Minimum direct gaps of crystals of three elements

For 18 crystals of three elements, the table gives the minimum direct gaps that PBE+D3(BJ) calculations in CP2K yield. A relaxation with PBEsol precedes these calculations and supplies the structures. The formula alone fixes the mean atomic mass, so this column does not depend on the calculations.

```
crystal               minimum direct gap (eV)  mean atomic mass (u)
MgSiO3 (Pnma)                            5.78                 20.08
MgSiO3 (P2_1/c)                          4.77                 20.08
Li2Si2O5 (I4_1/a)                        4.28                 16.67
MgSiN2 (I-42d)                           3.76                 20.10
Ca2SnO4 (Pbam)                           2.86                 37.55
SiGeO4 (P2_1/c)                          2.85                 27.45
Cs4Au6S5 (P31m)                          2.32                124.92
Na2PbO2 (P2_12_12_1)                     2.29                 57.04
GaCuO2 (P6_3/mmc)                        1.73                 41.32
AlInP2 (Cm)                              1.66                 50.94
B2SbP (R3m)                              1.56                 43.59
AlGaS3 (R-3c)                            1.43                 38.58
NaBr2Cl (P4/mmm)                         1.09                 54.56
Ga2InN3 (Cmc2_1)                         1.05                 49.38
LiAg3O2 (Ibam)                           0.80                 60.42
GaInN2 (P3m1)                            0.35                 53.14
Zn3CdO4 (P3m1)                           0.22                 46.57
GaCuSe2 (I-42d)                          0.18                 72.80
```

The smallest minimum direct gap belongs to GaCuSe2 (0.18 eV), the largest minimum direct gap to MgSiO3 (Pnma) (5.78 eV). As a rule, the minimum direct gap is smaller where the mean atomic mass is higher. Compare Cs4Au6S5 with Zn3CdO4: the mean atomic mass is 124.92 u for Cs4Au6S5 and 46.57 u for Zn3CdO4, while the minimum direct gap is 2.32 eV and 0.22 eV. So the crystal with the higher mean atomic mass here has the larger minimum direct gap. On average, the minimum direct gap is 4.77 eV for the 3 crystals that contain magnesium and 1.64 eV for the rest.